Values of mean nearest-neighbour distance, work function and density of states near the Fermi level for films that contain copper

The table lists the mean nearest-neighbour distance, work function and density of states near the Fermi level of 10 films that contain copper, calculated with PBE in VASP 6.6.1.

```json
[
  {"crystal": "CuAuSb2(10-10)", "crystal structure": "P-3m1", "film": "7.5 Å", "mean nearest-neighbour distance (Å)": 2.6620, "work function (eV)": 4.246, "DOS within 0.2 eV of the Fermi level (states/eV per atom)": 0.3},
  {"crystal": "BaCuSbF(100)", "crystal structure": "P4/nmm", "film": "4.5 Å", "mean nearest-neighbour distance (Å)": 2.5673, "work function (eV)": 3.812, "DOS within 0.2 eV of the Fermi level (states/eV per atom)": 0.4},
  {"crystal": "CoCuSi2(010)", "crystal structure": "Pmn2_1", "film": "15.6 Å", "mean nearest-neighbour distance (Å)": 2.3085, "work function (eV)": 4.714, "DOS within 0.2 eV of the Fermi level (states/eV per atom)": 0.4},
  {"crystal": "AlNiCu(100)", "crystal structure": "Imm2", "film": "5.5 Å", "mean nearest-neighbour distance (Å)": 2.4414, "work function (eV)": 4.330, "DOS within 0.2 eV of the Fermi level (states/eV per atom)": 0.6},
  {"crystal": "CuAgO2(010)", "crystal structure": "C2/m", "film": "5.7 Å", "mean nearest-neighbour distance (Å)": 1.8298, "work function (eV)": 5.808, "DOS within 0.2 eV of the Fermi level (states/eV per atom)": 0.7},
  {"crystal": "ScCu(110)", "crystal structure": "CsCl type", "film": "18.5 Å", "mean nearest-neighbour distance (Å)": 2.7429, "work function (eV)": 3.545, "DOS within 0.2 eV of the Fermi level (states/eV per atom)": 0.8},
  {"crystal": "NiCu2(100)", "crystal structure": "C2/m", "film": "15.2 Å", "mean nearest-neighbour distance (Å)": 2.4782, "work function (eV)": 4.407, "DOS within 0.2 eV of the Fermi level (states/eV per atom)": 0.9},
  {"crystal": "Ti2AlCu3(11-20)", "crystal structure": "–", "film": "8 Å, Al at the surface", "mean nearest-neighbour distance (Å)": 2.4929, "work function (eV)": 4.343, "DOS within 0.2 eV of the Fermi level (states/eV per atom)": 0.9},
  {"crystal": "Ni2Cu3(001)", "crystal structure": "Immm", "film": "6.3 Å", "mean nearest-neighbour distance (Å)": 2.4415, "work function (eV)": 4.539, "DOS within 0.2 eV of the Fermi level (states/eV per atom)": 1.2},
  {"crystal": "CoNiCuMo(100)", "crystal structure": "I-4m2", "film": "5.4 Å", "mean nearest-neighbour distance (Å)": 2.4742, "work function (eV)": 4.634, "DOS within 0.2 eV of the Fermi level (states/eV per atom)": 1.3}
]
```

A larger work function mostly goes with a smaller mean nearest-neighbour distance in these crystals. Counter to this, NiCu2(100) combines a larger work function than AlNiCu(100) (4.407 eV against 4.330 eV) with a larger mean nearest-neighbour distance (2.4782 Å against 2.4414 Å). ScCu(110) has the largest mean nearest-neighbour distance in the table, 2.7429 Å. The smallest is that of CuAgO2(010), 1.8298 Å.